Calculated electron affinity, ionisation energy and mean nearest-neighbour distance for 6 single layers that contain sulfur follow. Method: vdW-DF-C09, program: SIESTA 5.4.2.

```
crystal,electron affinity (eV),ionisation energy (eV),mean nearest-neighbour distance (Å)
Sn3Se2S4,5.42,6.34,2.6316
In2SeS,4.49,6.31,2.5813
ZrHf2S6,5.27,6.28,2.5367
Al2Ge2S5,5.36,5.39,2.5222
GeS,3.31,4.77,2.4209
GaS,3.50,6.20,2.3594
```

A larger mean nearest-neighbour distance generally goes with a larger electron affinity, though not in every case. The tendency does not hold for In2SeS and Al2Ge2S5. Despite a larger mean nearest-neighbour distance (2.5813 Å against 2.5222 Å), In2SeS has a smaller electron affinity, 4.49 eV against 5.36 eV. At the top of the electron affinity range is Sn3Se2S4 with 5.42 eV. At the bottom is GeS with 3.31 eV.